We calculated the band gaps for 9 crystals of space group F-43m that contain oxygen, using r2SCAN in GPAW 26.7.0, and collected the results in the table that follows. The mean atomic mass is just the formula worked out, not something the calculations produce.

```
crystal     mean atomic mass (u)  band gap (eV)
BaSrHfNbO6                  59.2            0.0
SrCaZrNbO6                  40.8            0.0
SrNbTlWO6                   66.5            0.0
KNbCdWO6                    52.4            0.0
CaLaAgTeO6                  51.0            0.6
SrLaAgTeO6                  55.8            0.7
BaLaAgTeO6                  60.8            0.8
BaNaHfBiO6                  64.4            2.1
Mg4TiSnO8                   28.0            3.8
```

Take CaLaAgTeO6 0.6 eV, SrLaAgTeO6 0.7 eV, BaLaAgTeO6 0.8 eV: only one element changes, down its group, and the band gap climbs steadily along the way. If you try to line up the band gaps against the mean atomic masses, no clear pattern comes out for these crystals.